## Calculated band gaps of crystals of space group P2_1/m

The table lists the band gaps of 6 crystals of space group P2_1/m, which I calculated with vdW-DF-cx in SIESTA 5.4.2. The crystal structures had been relaxed with r2SCAN+D3(BJ) before these calculations. Unlike the other columns, the mean atomic mass follows directly from the formula.

```
crystal    mean atomic mass (u)  band gap (eV)
SnH9C3I                   20.77           3.78
SnH9C3Br                  17.41           4.43
SnH9C3Cl                  14.23           4.97
Mo2Te3Se                 108.95           0.00
Mo2TeSe2S                 84.92           0.82
H6C6Br3N                  20.74           3.48
```

Most crystals with a higher mean atomic mass have a smaller band gap. Compared with H6C6Br3N, SnH9C3I has a higher mean atomic mass (20.77 u against 20.74 u) and still a band gap that is larger (3.78 eV against 3.48 eV).